# Table of elastic constants C44 for crystals that contain iodine

Calculations with MACE-MPA-0 in MACE gave the elastic constants C44 of the 13 crystals that contain iodine shown below. Unlike the other columns, the mean atomic mass requires no calculation, only the formula.

```
crystal             mean atomic mass (u)  C44 (GPa)
CsTlI2 (P4/mmm)                   147.77          4
Cs2AuBiI6 (P4/mmm)                143.32          5
Tl2ICl (P4/mmm)                   142.78          3
CsRbI2 (R-3m)                     118.04          7
Ag3I2Br (P-3m1)                   109.55          8
Cu5AuI6 (P3m1)                    106.34         10
Ag3IBr2 (P-3m1)                   101.72          9
Na3CuI4 (P-43m)                    80.01          4
MgScSe2I (I-4m2)                   70.82         12
Rb6IClO2 (P4/mmm)                  70.72         10
Na3Ag3I2O2 (P-4m2)                 67.84         18
RbIO4 (F-43m)                      46.06          7
Na6IClO2 (P4/mmm)                  33.23         21
```

The mean atomic mass and the elastic constant C44 broadly move in opposite directions across the table. An exception is Cu5AuI6. With a higher mean atomic mass than RbIO4 (106.34 u and 46.06 u), it has the higher elastic constant C44 (10 GPa and 7 GPa). The same holds for CsRbI2 relative to Na3CuI4. At 118.04 u, its mean atomic mass is higher than the 80.01 u of Na3CuI4, yet its elastic constant C44, 7 GPa, is higher than the 4 GPa of Na3CuI4.